### Results for films with (10-10) faces (density of states near the Fermi level and surface energy)

For this table I ran VASP with PBEsol on 15 films with (10-10) faces and took their density of states near the Fermi level and surface energy from the output.

```json
[
  {"crystal": "ZrTa2C3(10-10)", "crystal structure": "P-3m1", "film": "11.0 Å", "DOS within 0.2 eV of the Fermi level (states/eV per atom)": 0.282, "surface energy (J/m²)": 3.9},
  {"crystal": "W2Mo(10-10)", "crystal structure": "CdI2 type", "film": "7.7 Å", "DOS within 0.2 eV of the Fermi level (states/eV per atom)": 0.884, "surface energy (J/m²)": 3.8},
  {"crystal": "Ta2GaC(10-10)", "crystal structure": "P6_3/mmc", "film": "8.0 Å", "DOS within 0.2 eV of the Fermi level (states/eV per atom)": 0.585, "surface energy (J/m²)": 3.1},
  {"crystal": "TiReSi(10-10)", "crystal structure": "P-62m", "film": "7.8 Å", "DOS within 0.2 eV of the Fermi level (states/eV per atom)": 0.769, "surface energy (J/m²)": 3.0},
  {"crystal": "Ti4Al2CN(10-10)", "crystal structure": "P-3m1", "film": "7.8 Å", "DOS within 0.2 eV of the Fermi level (states/eV per atom)": 0.729, "surface energy (J/m²)": 2.8},
  {"crystal": "ZrRu2(10-10)", "crystal structure": "P6_3/mmc", "film": "13.3 Å", "DOS within 0.2 eV of the Fermi level (states/eV per atom)": 1.304, "surface energy (J/m²)": 2.8},
  {"crystal": "PtRh(10-10)", "crystal structure": "R-3m", "film": "4.7 Å", "DOS within 0.2 eV of the Fermi level (states/eV per atom)": 1.819, "surface energy (J/m²)": 2.3},
  {"crystal": "Hf2S(10-10)", "crystal structure": "P6_3/mmc", "film": "5.8 Å", "DOS within 0.2 eV of the Fermi level (states/eV per atom)": 1.207, "surface energy (J/m²)": 2.2},
  {"crystal": "WN(10-10)", "crystal structure": "NiAs type", "film": "9.8 Å", "DOS within 0.2 eV of the Fermi level (states/eV per atom)": 0.288, "surface energy (J/m²)": 1.4},
  {"crystal": "LuY(10-10)", "crystal structure": "R-3m", "film": "5.0 Å", "DOS within 0.2 eV of the Fermi level (states/eV per atom)": 2.566, "surface energy (J/m²)": 1.2},
  {"crystal": "CoPdSn2(10-10)", "crystal structure": "P-3m1", "film": "13.6 Å", "DOS within 0.2 eV of the Fermi level (states/eV per atom)": 0.566, "surface energy (J/m²)": 1.2},
  {"crystal": "MgZn2(10-10)", "crystal structure": "P6_3/mmc", "film": "4.5 Å", "DOS within 0.2 eV of the Fermi level (states/eV per atom)": 0.337, "surface energy (J/m²)": 1.0},
  {"crystal": "Ga4In2Au3(10-10)", "crystal structure": "P-3m1", "film": "7.7 Å", "DOS within 0.2 eV of the Fermi level (states/eV per atom)": 0.447, "surface energy (J/m²)": 0.9},
  {"crystal": "CuAu3Sn4(10-10)", "crystal structure": "P-3m1", "film": "3.7 Å", "DOS within 0.2 eV of the Fermi level (states/eV per atom)": 0.478, "surface energy (J/m²)": 0.6},
  {"crystal": "NiTe2(10-10)", "crystal structure": "CdI2 type", "film": "9.9 Å", "DOS within 0.2 eV of the Fermi level (states/eV per atom)": 0.496, "surface energy (J/m²)": 0.6}
]
```

Density of states near the Fermi level and surface energy don't seem to be connected here in any obvious way.